Overview of defect formation energy, outward shift of the neighbours and maximum shift of a host atom in silicon vacancies

MACE 0.3.16 calculations at the MACE-MPA-0+D3(BJ) level provide the defect formation energy, outward shift of the neighbours and maximum shift of a host atom listed here for 18 silicon vacancies.

```
crystal,crystal structure,defect,defect formation energy (eV),mean outward shift of neighbours (Å),max. shift of a host atom (Å)
Si6GeC5,P31m,"Si vacancy (site 1 of 3), cell of 35 atoms",1.324,0.035,1.7
Ti2Pt2SiGe,R3m,"Si vacancy, cell of 23 atoms",3.581,0.032,0.0
SiC,P3m1,"Si vacancy (site 1 of 3), cell of 23 atoms",3.695,0.189,0.3
Si4SnC5,P3m1,"Si vacancy (site 2 of 4), cell of 29 atoms",5.751,0.279,0.3
Si5SnC6,P3m1,"Si vacancy (site 1 of 5), cell of 47 atoms",5.958,0.126,0.1
ZnSiO3,R32,"Si vacancy, cell of 39 atoms",10.993,0.216,0.3
MgZnSiO4,Imma,"Si vacancy, cell of 27 atoms",11.649,0.283,0.4
Si3Ge3N8,Pm,"Si vacancy (site 2 of 3), cell of 27 atoms",11.667,0.036,0.2
Si5GeN8,Pm,"Si vacancy (site 5 of 5), cell of 27 atoms",11.898,0.047,0.2
Si2N2O,Cmc2_1,"Si vacancy, cell of 29 atoms",12.232,0.121,0.3
LaScSi2O7,C2,"Si vacancy, cell of 32 atoms",12.242,-0.095,1.1
HfSiO4,Cmmm,"Si vacancy, cell of 23 atoms",12.593,0.289,0.4
SiGeO4,P-42_1m,"Si vacancy, cell of 23 atoms",14.093,0.082,0.1
Si5P6O25,R-3,"Si vacancy (site 3 of 3), cell of 35 atoms",14.524,-0.097,0.3
Th2SiGeO8,I-4m2,"Si vacancy, cell of 47 atoms",14.719,0.195,0.2
HfSi2SnO8,I-4m2,"Si vacancy (site 1 of 2), cell of 35 atoms",14.755,-0.022,0.1
In2Si2O7,C2/m,"Si vacancy, cell of 32 atoms",14.899,-0.048,0.3
Mg2SiO4,spinel,"Si vacancy, cell of 55 atoms",15.769,0.199,0.2
```

Across the table, knowing the defect formation energy of a crystal says little about its outward shift of the neighbours. The defect formation energy of the Si vacancy in Th2SiGeO8 is 14.719 eV, close to the 14.899 eV of the Si vacancy in In2Si2O7, yet the outward shift of the neighbours is 0.195 Å against -0.048 Å.